The band gap, ionisation energy and electron affinity of 14 films with (10-10) faces that contain sulfur were calculated with HSE06@PBE in GPAW 26.7.0 and are tabulated below. Structural relaxation preceded the calculations and was done with PBE.

| crystal | crystal structure | film | band gap (eV) | ionisation energy (eV) | electron affinity (eV) |
|---|---|---|---|---|---|
| NaS(10-10) | P-62m | 17.7 Å | 1.5 | 4.44 | 3.0 |
| Pb6SeS5(10-10) | P-3m1 | 3.7 Å | 1.6 | 4.99 | 3.4 |
| Zn3TeS2(10-10) | – | 10 Å, Te at the surface | 1.6 | 4.93 | 3.3 |
| ZnS(10-10) | P6_3mc | 4.4 Å | 1.7 | 5.71 | 4.0 |
| Mg2Zn3SnSe3S3(10-10) | P31m | 6.0 Å | 1.9 | 5.33 | 3.4 |
| Zn3Te2S(10-10) | – | 11 Å, S at the surface | 2.1 | 6.00 | 3.9 |
| GaInS3(10-10) | R32 | 7.4 Å | 2.2 | 7.01 | 4.8 |
| Mg3Cd3Te2SeS3(10-10) | P31m | 19.5 Å | 2.2 | 6.40 | 4.2 |
| Zn4S3O(10-10) | – | 13 Å, O at the surface | 2.7 | 6.43 | 3.7 |
| Zn3SeS2(10-10) | – | 10 Å, Se at the surface | 2.8 | 6.24 | 3.5 |
| CdS(10-10) | wurtzite | 3.6 Å | 2.9 | 6.44 | 3.6 |
| AlInS3(10-10) | R-3 | 3.7 Å | 3.0 | 7.12 | 4.2 |
| Mg3Te2S(10-10) | – | 12 Å, S at the surface | 3.1 | 6.19 | 3.1 |
| Zn2SeS(10-10) | P6_3mc | 3.4 Å | 3.3 | 6.54 | 3.2 |

Zn2SeS(10-10) has the largest band gap in the table, at 3.3 eV, and NaS(10-10) the smallest, at 1.5 eV. A larger band gap tends to go with a higher ionisation energy. Mg3Te2S(10-10) departs from this: its band gap is larger than that of GaInS3(10-10) (3.1 eV against 2.2 eV), yet its ionisation energy is lower (6.19 eV against 7.01 eV).